The values below are calculated, not measured. They give the change in volume per atom, distance to the site's neighbours and density of states near the Fermi level of 6 point defects in crystals that contain tellurium, from PBEsol runs in VASP 6.6.1.

```json
[
  {"crystal": "PtTeSe", "crystal structure": "P2_1/m", "defect": "12.5% P", "change in volume (%)": -1.9, "mean distance to neighbours (Å)": 2.418, "DOS within 0.4 eV of the Fermi level (states/eV per atom)": 0.318},
  {"crystal": "AlAuTe2", "crystal structure": "R3m", "defect": "Hg-doped, cell of 28 atoms", "change in volume (%)": 0.6, "mean distance to neighbours (Å)": 2.893, "DOS within 0.4 eV of the Fermi level (states/eV per atom)": 0.181},
  {"crystal": "GeSb2Te4", "crystal structure": "R-3m", "defect": "In-doped, cell of 28 atoms", "change in volume (%)": 0.9, "mean distance to neighbours (Å)": 3.004, "DOS within 0.4 eV of the Fermi level (states/eV per atom)": 0.447},
  {"crystal": "Te", "crystal structure": "P4/mmm", "defect": "12.5% Se", "change in volume (%)": -4.1, "mean distance to neighbours (Å)": 3.057, "DOS within 0.4 eV of the Fermi level (states/eV per atom)": 0.553},
  {"crystal": "ZrTe", "crystal structure": "NiAs type", "defect": "Pb-doped, cell of 36 atoms", "change in volume (%)": 2.3, "mean distance to neighbours (Å)": 3.067, "DOS within 0.4 eV of the Fermi level (states/eV per atom)": 0.481},
  {"crystal": "SbTe2", "crystal structure": "CdI2 type", "defect": "Pb-doped, cell of 27 atoms", "change in volume (%)": 0.6, "mean distance to neighbours (Å)": 3.154, "DOS within 0.4 eV of the Fermi level (states/eV per atom)": 0.596}
]
```

The table shows a trend. When the distance to the site's neighbours is larger, the density of states near the Fermi level is mostly higher too. Compare Hg-doped AlAuTe2 and PtTeSe with 12.5% P: distance to the site's neighbours 2.893 Å and 2.418 Å, density of states near the Fermi level 0.181 states/eV per atom and 0.318 states/eV per atom. Here the crystal with the larger distance to the site's neighbours has the lower density of states near the Fermi level, against the trend. Of all crystals here, Pb-doped SbTe2 has the highest density of states near the Fermi level. Its value is 0.596 states/eV per atom. The lowest density of states near the Fermi level belongs to Hg-doped AlAuTe2, with 0.181 states/eV per atom.